# Crystals that contain aluminium: mean nearest-neighbour distance, density and density of states near the Fermi level

What follows is a table of mean nearest-neighbour distance, density and density of states near the Fermi level for 8 crystals that contain aluminium, computed with PBEsol in SIESTA.

```
crystal     structure  mean nearest-neighbour distance (Å)  density (g/cm³)  DOS within 0.2 eV of the Fermi level (states/eV per atom)
AlTe        rock salt                               2.9110              5.2                                                      0.439
CsZn2Al2       I4/mmm                               2.8485              4.4                                                      0.633
Mg2Al5           C2/m                               2.8402              2.4                                                      0.430
TiAlAg2        P4/mmm                               2.7700              7.4                                                      0.613
Zn2Al3           C2/m                               2.7470              4.6                                                      0.350
NaLaAl2Ge2       Pmm2                               2.7162              4.3                                                      0.350
Al4CuRu        P4/mmm                               2.5314              4.5                                                      0.345
AlBSbP           P3m1                               2.1774              4.4                                                      0.347
```

Of the crystals in the table, AlTe has the largest mean nearest-neighbour distance (2.9110 Å) and AlBSbP the smallest mean nearest-neighbour distance (2.1774 Å). On the whole, the density of states near the Fermi level goes up with the mean nearest-neighbour distance: where the mean nearest-neighbour distance is larger, the density of states near the Fermi level is mostly higher too. The tendency does not hold for AlTe and CsZn2Al2. Although AlTe has a larger mean nearest-neighbour distance (2.9110 Å against 2.8485 Å), its density of states near the Fermi level (0.439 states/eV per atom) is lower than that of CsZn2Al2 (0.633 states/eV per atom). A similar mean nearest-neighbour distance does not guarantee a similar density of states near the Fermi level. TiAlAg2 and Zn2Al3 sit at 2.7700 Å and 2.7470 Å, yet their density of states near the Fermi level values are 0.613 states/eV per atom and 0.350 states/eV per atom.